**Lattice parameter a and density of states near the Fermi level for crystals of the NiAs type that contain tin**

6 crystals of the NiAs type that contain tin are listed below with their lattice parameter a and density of states near the Fermi level. All values were calculated with LAK in VASP.

<table>
<tr><th>crystal</th><th>a (Å)</th><th>DOS within 0.2 eV of the Fermi level (states/eV per atom)</th></tr>
<tr><td>CoSn</td><td>3.92</td><td>0.83</td></tr>
<tr><td>TiSn</td><td>4.00</td><td>0.49</td></tr>
<tr><td>SiSn</td><td>3.97</td><td>0.44</td></tr>
<tr><td>GeSn</td><td>4.20</td><td>0.44</td></tr>
<tr><td>PtSn</td><td>4.19</td><td>0.36</td></tr>
<tr><td>CuSn</td><td>4.22</td><td>0.31</td></tr>
</table>

The largest lattice parameter a belongs to CuSn, at 4.22 Å. The smallest lattice parameter a belongs to CoSn, at 3.92 Å. A larger lattice parameter a mostly goes with a lower density of states near the Fermi level in this table. One case against the trend: for TiSn the lattice parameter a is 4.00 Å and the density of states near the Fermi level is 0.49 states/eV per atom, for SiSn the lattice parameter a is 3.97 Å and the density of states near the Fermi level is 0.44 states/eV per atom. The larger lattice parameter a here comes with the higher density of states near the Fermi level.